Here we compare 6 crystals of space group Fd-3m that contain carbon by their lattice parameter a and formation energy. The values are not measured but calculated, with MACE-MPA-0 in MACE 0.3.16. The column for mean atomic mass is included for comparison. It is fixed by the formula rather than obtained from the calculations.

| crystal | a (Å) | mean atomic mass (u) | formation energy (eV/atom) |
|---|---|---|---|
| Ti2C | 8.6082 | 35.91 | −0.683 |
| HfNbC2 | 9.1348 | 73.85 | −0.814 |
| Ta2C | 8.7216 | 124.64 | −0.540 |
| In2CO | 9.6484 | 64.41 | 0.021 |
| ZrTaC2 | 9.1614 | 74.05 | −0.827 |
| TaNbC2 | 8.9824 | 74.47 | −0.593 |

In this table, lattice parameter a and mean atomic mass show no clear relation to each other. The lattice parameter a ranges from 8.6082 Å for Ti2C to 9.6484 Å for In2CO.